Net spin moment per atom and density of states at the Fermi level for crystals of four elements: calculated values

The following table holds calculated values of the net spin moment per atom and density of states at the Fermi level for 9 crystals of four elements. The calculations were done with r2SCAN in the unnamed plane-wave code. The calculations were done on structures that had previously been relaxed with PBE. The mean atomic mass is listed for reference. It follows from the formula and is not a result of the calculations.

```
crystal     structure  net moment per atom (μB)  DOS at the Fermi level (states/eV per atom)  mean atomic mass (u)
BaMnPbAs         Imm2                      0.00                                        0.373                 118.6
BaMnPbBi         Imm2                      0.02                                        0.581                 152.1
RbYV2O6        P4/mmm                      0.20                                        0.275                  37.2
Ca2TiRuO6       Fm-3m                      0.20                                        0.207                  32.5
Sr2ZrRuO6      P4/mmm                      0.21                                        0.243                  46.4
RbYCr2O6       P4/mmm                      0.40                                        0.200                  37.4
Mn3Ni3AsP2      P-62m                      1.18                                        0.529                  53.1
Mn3Pd3AsP2      P-62m                      1.34                                        0.298                  69.0
Mn6InAuC2      P4/mmm                      1.97                                        0.415                  66.5
```

The highest density of states at the Fermi level in the table is found for BaMnPbBi (0.581 states/eV per atom), and the lowest for RbYCr2O6 (0.200 states/eV per atom). A tendency can be seen for the density of states at the Fermi level to be higher where the mean atomic mass is higher. This does not hold for BaMnPbAs and Mn3Ni3AsP2. The mean atomic mass of BaMnPbAs is higher (118.6 u against 53.1 u), but its density of states at the Fermi level is lower, at 0.373 states/eV per atom against 0.529 states/eV per atom. A mean density of states at the Fermi level of 0.231 states/eV per atom is found for the 4 crystals that contain oxygen, compared with 0.439 states/eV per atom for the rest.